Table of substitution energy and maximum gap near the Fermi level for tin-doped crystals

The table lists substitution energy and maximum gap near the Fermi level for 9 tin-doped crystals. All values were calculated at the PBEsol level with Quantum ESPRESSO.

```
crystal    crystal structure                                                                 defect  substitution energy (eV)  max. gap near the Fermi level (eV)
ScAuO2                  R-3m                                             Sn-doped, cell of 28 atoms                       6.5                                0.89
SrTiO3                I4/mcm                                             Sn-doped, cell of 40 atoms                       4.9                                2.05
GaAlN2                Pmc2_1                                             Sn-doped, cell of 32 atoms                       3.3                                2.44
GaN                   Cmc2_1  Sn-doped, −1.2% biaxial strain in the (11-20) plane, cell of 32 atoms                       3.2                                1.64
Ga4GeO8                 C2/m                                             Sn-doped, cell of 26 atoms                       2.1                                1.77
Ga2InAsP2               Imm2                                             Sn-doped, cell of 30 atoms                       1.5                                0.23
GaInP2                   R3m                                             Sn-doped, cell of 32 atoms                       1.0                                0.64
YSc2InN4               I-4m2   Sn-doped, −0.75% biaxial strain in the (001) plane, cell of 40 atoms                       0.6                                0.72
SiGe             zinc blende                                             Sn-doped, cell of 32 atoms                       0.3                                0.46
```

The largest value of substitution energy belongs to Sn-doped ScAuO2 (6.5 eV), the smallest to Sn-doped SiGe (0.3 eV). A higher substitution energy mostly goes with a larger maximum gap near the Fermi level.

Sn-doped ScAuO2 departs from the tendency relative to Sn-doped GaAlN2: substitution energy 6.5 eV against 3.3 eV, maximum gap near the Fermi level 0.89 eV against 2.44 eV. Its maximum gap near the Fermi level is thus smaller although its substitution energy is higher. A further exception is Sn-doped Ga2InAsP2, which has the higher substitution energy (1.5 eV against 0.6 eV for Sn-doped YSc2InN4), yet its maximum gap near the Fermi level is smaller than that of Sn-doped YSc2InN4 (0.23 eV against 0.72 eV).

All defects are neutral, and defect energies are given relative to the pure elements as the source and sink of atoms.